Computed Poisson's ratio and mean nearest-neighbour distance for crystals that contain aluminium

All values below are calculated results, not measurements: Poisson's ratio and mean nearest-neighbour distance of 16 crystals that contain aluminium, obtained with EAM using LAMMPS.

```
crystal    structure  Poisson's ratio  mean nearest-neighbour distance (Å)
AlFeCo2      Heusler            0.333                                2.509
AlCo2Cu        P-6m2            0.327                                2.544
AlCu3     Cu3Au type            0.338                                2.569
AlPtMo6         Pm-3            0.305                                2.600
AlNi2W       Heusler            0.355                                2.612
AlCoAg          P3m1            0.343                                2.683
Al2CoPd6          Cm            0.362                                2.706
AlW2Mo3           Pm            0.304                                2.707
AlCu7Ag8        P3m1            0.368                                2.708
AlCoAg2         R-3m            0.350                                2.722
Al2CuAg2         R3m            0.355                                2.759
MgAl7          P-6m2            0.408                                2.848
AlAg           P-6m2            0.368                                2.856
Al3Ag     Cu3Au type            0.369                                2.869
TiAl2Ag          R3m            0.365                                2.879
AlAg7          Fm-3m            0.361                                2.884
```

The largest mean nearest-neighbour distance in the table belongs to AlAg7 (2.884 Å), the smallest to AlFeCo2 (2.509 Å). In most cases, the crystal with the higher Poisson's ratio also has the larger mean nearest-neighbour distance. Compare AlCu3 with AlW2Mo3: Poisson's ratio 0.338 against 0.304, so AlCu3 has the higher Poisson's ratio. Its mean nearest-neighbour distance, 2.569 Å, is still smaller than the 2.707 Å of AlW2Mo3.